### Films that contain tin: surface energy relative to the bulk and H2, minimum direct gap and ionisation energy

For 15 films that contain tin, surface energy relative to the bulk and H2, minimum direct gap and ionisation energy were calculated with PBEsol using Quantum ESPRESSO. The results are given below.

```
crystal          crystal structure              film  surface energy against bulk and H2 (J/m²)  minimum direct gap (eV)  ionisation energy (eV)
Si3Sn(100)                    P2/m  22.8 Å, H-capped                                       0.26                    0.247                   4.277
GeSn(10-10)               wurtzite  11.2 Å, H-capped                                       0.35                    0.413                   4.360
Si7Sn(010)                    Cmm2   9.5 Å, H-capped                                       0.38                    0.685                   4.434
SiGe2Sn(11-20)                 R3m   8.2 Å, H-capped                                       0.21                    1.077                   4.514
SiSn(010)                     Amm2   8.4 Å, H-capped                                       0.35                    1.067                   4.583
Si3Ge2Sn(11-20)               P3m1   8.1 Å, H-capped                                       0.19                    1.117                   4.587
Si3GeSn2(100)                I-4m2   6.2 Å, H-capped                                       0.27                    0.976                   4.595
SiSn3(11-20)                  P3m1   8.8 Å, H-capped                                       0.31                    1.270                   4.669
Si2Ge3Sn(11-20)               P3m1   6.1 Å, H-capped                                       0.22                    1.403                   4.681
SiGe2Sn3(11-20)               P3m1   6.4 Å, H-capped                                       0.26                    1.299                   4.704
Si4GeSn(010)                  Imm2   4.0 Å, H-capped                                       0.22                    1.474                   4.745
SiGe3Sn2(11-20)               P3m1   4.2 Å, H-capped                                       0.30                    1.921                   4.925
SnC(110)               zinc blende   3.6 Å, H-capped                                      -0.26                    3.317                   4.998
Si5Sn(11-20)                  P3m1   4.0 Å, H-capped                                       0.12                    1.992                   5.056
Si2GeSn(11-20)                P3m1   4.1 Å, H-capped                                       0.20                    2.860                   5.467
```

A larger minimum direct gap is mostly accompanied by a lower surface energy relative to the bulk and H2. The tendency does not hold for SiGe3Sn2(11-20) compared with SiGe2Sn(11-20). Although the minimum direct gap of SiGe3Sn2(11-20) is larger (1.921 eV against 1.077 eV), its surface energy relative to the bulk and H2, 0.30 J/m², is higher than the 0.21 J/m² of SiGe2Sn(11-20). The highest surface energy relative to the bulk and H2 in the table belongs to Si7Sn(010) (0.38 J/m²), the lowest to SnC(110) (-0.26 J/m²).